This table collects 11 crystals that contain silicon. Their Poisson's ratio, minimum optical phonon frequency and shear modulus were calculated with UPET 0.3.1 at the PET-OMAD-S level.

| crystal | Poisson's ratio | min. optical phonon at Γ (cm⁻¹) | shear modulus (GPa) |
|---|---|---|---|
| Si3Ge3SnC (P3m1) | 0.25 | 58.10 | 50.60 |
| TaW2Si3 (Cm) | 0.27 | 124.65 | 118.70 |
| Pd6SiGe2 (P-6) | 0.38 | 51.39 | 45.32 |
| Sc2Si2O7 (C2/m) | 0.31 | 133.93 | 69.76 |
| Si7Sn5 (P3m1) | 0.32 | 19.58 | 24.46 |
| CaCu2SiTe4 (I-42m) | 0.43 | 22.47 | 6.69 |
| Si7SnC8 (F-43m) | 0.21 | 149.29 | 146.28 |
| BaCaSi4 (P2/m) | 0.25 | 106.54 | 34.52 |
| W2Si3Ge (Amm2) | 0.19 | 145.38 | 161.27 |
| NbMoSi (P-62m) | 0.28 | 109.89 | 106.42 |
| Si4GeSn (Cm) | 0.28 | 72.90 | 37.84 |

On the whole, minimum optical phonon frequency and shear modulus rise together here: a higher minimum optical phonon frequency usually comes with a higher shear modulus. An example that goes the other way: the minimum optical phonon frequency of BaCaSi4 (106.54 cm⁻¹) is higher than that of Si3Ge3SnC (58.10 cm⁻¹), and still BaCaSi4 has a lower shear modulus, 34.52 GPa compared with 50.60 GPa.